# Table of change in volume per atom and density of states near the Fermi level for zirconium-doped crystals

We calculated the change in volume per atom and density of states near the Fermi level of 16 zirconium-doped crystals with r2SCAN+SOC, using the unnamed code, and the results are given below.

| crystal | crystal structure | defect | change in volume (%) | DOS within 0.4 eV of the Fermi level (states/eV per atom) |
|---|---|---|---|---|
| Hf4Co7Ge6 | Im-3m | Zr-doped, cell of 34 atoms | 0.233 | 0.5 |
| Ta15W | Pm-3m | Zr-doped, cell of 32 atoms | 0.710 | 1.2 |
| TiS | NiAs type | Zr-doped, cell of 36 atoms | 1.260 | 0.6 |
| Ti3WC4 | R-3m | Zr-doped, cell of 32 atoms | 1.828 | 0.3 |
| Sc2C | CdI2 type | Zr-doped, cell of 27 atoms | -0.272 | 0.8 |
| WN | WC type | Zr-doped, cell of 36 atoms | 0.950 | 0.5 |
| ScAl2 | cubic Laves | Zr-doped, cell of 24 atoms | -0.386 | 0.5 |
| Y5Si3 | P6_3/mcm | Zr-doped, cell of 32 atoms | -1.352 | 0.6 |
| TaC | rock salt | Zr-doped, cell of 54 atoms | 0.498 | 0.3 |
| Au | fcc | Zr-doped, cell of 27 atoms | 0.910 | 0.4 |
| MoN | P6_3/mmc | Zr-doped, cell of 72 atoms | 0.553 | 0.4 |
| Au5Sn | R32 | Zr-doped, cell of 24 atoms | -0.276 | 0.3 |
| TaAl3 | I4/mmm | Zr-doped, cell of 36 atoms | 1.150 | 0.2 |
| Ti3In | P6_3/mmc | Zr-doped, cell of 24 atoms | 1.453 | 1.1 |
| HfB2 | P6/mmm | Zr-doped, cell of 24 atoms | 0.535 | 0.1 |
| TiAlCu2 | Heusler | Zr-doped, cell of 32 atoms | 1.501 | 0.4 |

In this set, the change in volume per atom did not follow the density of states near the Fermi level in any recognisable pattern. Averaged over the 4 crystals that contain titanium, the change in volume per atom was 1.510 %, compared with 0.271 % for the others. Of all entries, the change in volume per atom was largest for Zr-doped Ti3WC4 (1.828 %) and smallest for Zr-doped Y5Si3 (-1.352 %).